**Calculated formation energy and mean nearest-neighbour distance across crystals of space group Pm**

Using PBEsol in VASP 6.6.1, we calculated the formation energy and mean nearest-neighbour distance of 16 crystals of space group Pm, and the results are listed below. Unlike the other columns, the mean atomic mass comes straight from the formula rather than from the calculations.

<table>
<tr><th>crystal</th><th>mean atomic mass (u)</th><th>formation energy (eV/atom)</th><th>mean nearest-neighbour distance (Å)</th></tr>
<tr><td>SiGePbC</td><td>80</td><td>0.57</td><td>2.09</td></tr>
<tr><td>TiSi5SnC5</td><td>31</td><td>0.10</td><td>1.90</td></tr>
<tr><td>In2Ni3Ag3</td><td>91</td><td>0.02</td><td>2.66</td></tr>
<tr><td>Mg2In2HgSi</td><td>84</td><td>−0.03</td><td>2.80</td></tr>
<tr><td>Cu3Ag2PdSn2</td><td>94</td><td>−0.10</td><td>2.72</td></tr>
<tr><td>Mg2In2HgSn</td><td>100</td><td>−0.12</td><td>3.06</td></tr>
<tr><td>Cu3AgAs4S4</td><td>61</td><td>−0.15</td><td>2.28</td></tr>
<tr><td>Ga6Sb3As2P</td><td>80</td><td>−0.19</td><td>2.47</td></tr>
<tr><td>Zn2Hg4Te3S3</td><td>118</td><td>−0.25</td><td>2.53</td></tr>
<tr><td>Ti2TaNi2Si3</td><td>60</td><td>−0.46</td><td>2.39</td></tr>
<tr><td>HfV3Si4</td><td>55</td><td>−0.53</td><td>2.45</td></tr>
<tr><td>Mg2Zn2Te3S</td><td>74</td><td>−0.63</td><td>2.55</td></tr>
<tr><td>Mn4S5O3</td><td>36</td><td>−0.90</td><td>2.05</td></tr>
<tr><td>ZnHgS2O8</td><td>38</td><td>−1.29</td><td>1.59</td></tr>
<tr><td>CdSiH2O4</td><td>26</td><td>−1.68</td><td>1.39</td></tr>
<tr><td>ZrHfTiPb3O9</td><td>72</td><td>−2.54</td><td>2.06</td></tr>
</table>

- Crystals with a larger mean nearest-neighbour distance tend to have a higher mean atomic mass as well, though there are exceptions.
- Exceptions exist. For Mg2In2HgSi, the mean nearest-neighbour distance is 2.80 Å and the mean atomic mass 84 u, for Zn2Hg4Te3S3 they are 2.53 Å and 118 u, so the mean nearest-neighbour distance of Mg2In2HgSi is larger while its mean atomic mass is lower.
- At the top end of the mean nearest-neighbour distance range sits Mg2In2HgSn with 3.06 Å, and at the bottom end sits CdSiH2O4 with 1.39 Å.
- The mean nearest-neighbour distance of Zn2Hg4Te3S3 is 2.53 Å, almost the same as the 2.55 Å of Mg2Zn2Te3S. Their mean atomic mass values are clearly apart, though, at 118 u and 74 u.

Whether every one of these crystals can be synthesised is not something these calculations answer, and a few are purely hypothetical.